The table lists the effective electron mass, mean nearest-neighbour distance, formation energy and band gap of 11 crystals that contain strontium, calculated with LDA in VASP.

```
crystal,electron mass (mₑ),mean nearest-neighbour distance (Å),formation energy (eV/atom),band gap (eV)
BaSrHfTiO6 (Pmm2),0.60,2.0985,-3.66,2.45
Sr2TaBiO6 (I4/m),0.59,2.1249,-2.89,2.48
Sr2HfSnO6 (I4/m),0.39,2.1466,-3.24,4.45
KSrZrNbO6 (F-43m),0.46,2.1696,-3.26,2.26
BaSrZr2O6 (R3m),0.56,2.1881,-3.67,3.30
Ba2SrSn3O9 (P-3m1),0.19,2.1980,-2.62,1.29
BaSrHf2O6 (Amm2),0.45,2.2048,-3.80,3.59
SrZrO3 (cubic perovskite),0.47,2.2214,-3.66,3.29
SrCdO2 (R-3m),0.27,2.4029,-2.21,1.79
SrAu2Se4 (I4_1/a),0.63,2.5502,-0.62,0.33
SrCaS2 (R-3m),0.38,2.8467,-2.32,2.02
```

In most pairs of crystals, the one with the larger band gap has the lower formation energy. Sr2HfSnO6 breaks the pattern relative to BaSrHfTiO6. Its band gap is larger (4.45 eV against 2.45 eV), and still its formation energy is higher (-3.24 eV/atom against -3.66 eV/atom). Sr2HfSnO6 has the largest band gap in the table, 4.45 eV, and SrAu2Se4 the smallest, 0.33 eV. The 3 crystals that contain hafnium have a mean band gap of 3.50 eV, the others one of 2.09 eV.